# Elemental crystals: calculated transverse speed of sound, density and mean nearest-neighbour distance

For 13 elemental crystals, the transverse speed of sound, density and mean nearest-neighbour distance were calculated with optB86b-vdW using VASP and are given below.

```
crystal	structure	transverse speed of sound (km/s)	density (g/cm³)	mean nearest-neighbour distance (Å)
Si	I4/mmm	4.57	2.177	2.35
Ge	I4/mmm	2.49	4.756	2.49
Ge	diamond	2.88	5.039	2.50
Sn	diamond	1.93	5.497	2.86
Sn	P6_3/mmc	1.97	5.510	2.85
Fe	bcc	3.38	8.414	2.43
Cu	fcc	2.43	9.048	2.55
Ni	fcc	3.28	9.193	2.47
Co	fcc	3.42	9.242	2.46
Ru	hcp	4.08	12.447	2.64
Au	fcc	1.07	18.700	2.91
W	bcc	2.80	19.297	2.74
Pt	fcc	1.71	21.044	2.79
```

The mean nearest-neighbour distance and the transverse speed of sound tend to run in opposite directions: a larger mean nearest-neighbour distance usually comes with a lower transverse speed of sound. Ru and Ge (I4/mmm) run against this tendency. The mean nearest-neighbour distance is 2.64 Å for Ru and 2.49 Å for Ge (I4/mmm), but the transverse speed of sound of Ru, 4.08 km/s, is higher than that of Ge (I4/mmm), 2.49 km/s. In this set, Au has the lowest transverse speed of sound, 1.07 km/s, and Si the highest, 4.57 km/s.